# Crystals of four elements: calculated maximum zone-centre phonon frequency without LO shift, minimum optical phonon frequency, mean nearest-neighbour distance and density

The table below lists the maximum zone-centre phonon frequency without LO shift, minimum optical phonon frequency, mean nearest-neighbour distance and density of 10 crystals of four elements. All values were calculated with PET-OMat-S in UPET 0.3.1.

\begin{tabular}{lrrrrr}
\hline
crystal & structure & max. phonon at Γ, no LO shift (cm⁻¹) & min. optical phonon at Γ (cm⁻¹) & mean nearest-neighbour distance (Å) & density (g/cm³) \\
\hline
TiNiRuW & F-43m & 213 & 65.81 & 2.6484 & 11.4 \\
La2TaNbN4 & P-6m2 & 657 & 80.62 & 2.3275 & 9.3 \\
Ta2MoSiO8 & P-4m2 & 690 & -171.43 & 1.9929 & 8.0 \\
SiSnPbC & Pmm2 & 847 & 44.54 & 2.2107 & 6.1 \\
Al3In2As3N8 & Pm & 834 & 39.58 & 1.9460 & 5.0 \\
AlGa3Sb2As2 & P3m1 & 343 & 37.14 & 2.5502 & 4.8 \\
RbNaGeAs2 & Ima2 & 257 & 11.84 & 2.7816 & 3.3 \\
CsRbIn2Cl6 & F-43m & 247 & -41.03 & 2.8805 & 3.2 \\
K3BaSe2Br & P4/mmm & 125 & -29.31 & 3.2887 & 2.8 \\
Li2MgZnH6 & Fm-3m & 1693 & -609.41 & 1.9588 & 1.8 \\
\hline
\end{tabular}

On the whole, the density increased with the minimum optical phonon frequency, so that crystals with a higher minimum optical phonon frequency mostly had a higher density. An exception to this tendency was AlGa3Sb2As2: its minimum optical phonon frequency was higher than that of Ta2MoSiO8 (37.14 cm⁻¹ against −171.43 cm⁻¹), yet its density was lower (4.8 g/cm³ against 8.0 g/cm³). Negative entries in the phonon frequency table represented imaginary frequencies. Their presence showed that the structure was unstable in this form. The calculations gave no indication of whether every crystal considered could be synthesized. Some were known only as hypothetical structures.